The numbers in this table are calculated, not measured: Young's modulus, bulk modulus, Debye temperature and volume per atom for 13 crystals that contain aluminium, from PBEsol runs in VASP.

<table>
<tr><th>crystal</th><th>Young's modulus (GPa)</th><th>bulk modulus (GPa)</th><th>elastic Debye temperature (K)</th><th>volume per atom (Å³)</th></tr>
<tr><td>Al3GaSb2As2 (Cmm2)</td><td>86</td><td>61.1</td><td>311.7</td><td>25.90</td></tr>
<tr><td>Al5InAs6 (Pmm2)</td><td>95</td><td>70.4</td><td>347.7</td><td>23.71</td></tr>
<tr><td>ZnAl2SiAs4 (I-42m)</td><td>104</td><td>73.6</td><td>370.1</td><td>22.16</td></tr>
<tr><td>LiAlC2O6 (R-3)</td><td>135</td><td>83.7</td><td>691.5</td><td>8.69</td></tr>
<tr><td>Al2GaInS6 (R3)</td><td>110</td><td>93.9</td><td>414.8</td><td>18.39</td></tr>
<tr><td>Al2Cu (P-3m1)</td><td>145</td><td>103.8</td><td>483.8</td><td>14.37</td></tr>
<tr><td>Nb3Al5 (Pmmm)</td><td>189</td><td>141.3</td><td>488.5</td><td>16.03</td></tr>
<tr><td>Ta2Al5Rh (P4/mmm)</td><td>202</td><td>152.5</td><td>416.8</td><td>15.50</td></tr>
<tr><td>AlAu3 (Cu3Au type)</td><td>74</td><td>161.1</td><td>171.6</td><td>16.47</td></tr>
<tr><td>Al2CuIr (P-6m2)</td><td>193</td><td>161.3</td><td>391.1</td><td>13.82</td></tr>
<tr><td>GaAlN2 (P-4m2)</td><td>282</td><td>195.2</td><td>725.0</td><td>10.91</td></tr>
<tr><td>LuTa2AlO8 (Immm)</td><td>241</td><td>198.7</td><td>491.7</td><td>11.54</td></tr>
<tr><td>NbAlO4 (P2_12_12)</td><td>269</td><td>212.2</td><td>699.3</td><td>10.14</td></tr>
</table>

Roughly speaking, Debye temperature follows Young's modulus: a higher Young's modulus mostly goes with a higher Debye temperature. Ta2Al5Rh and LiAlC2O6 don't fit this. The Young's modulus of Ta2Al5Rh is higher (202 GPa vs. 135 GPa), but its Debye temperature of 416.8 K is lower than the 691.5 K of LiAlC2O6. Same story for Al2CuIr versus Al2Cu. The Young's modulus of Al2CuIr is higher, 193 GPa compared with 145 GPa, but its Debye temperature is lower, at 391.1 K against 483.8 K for Al2Cu.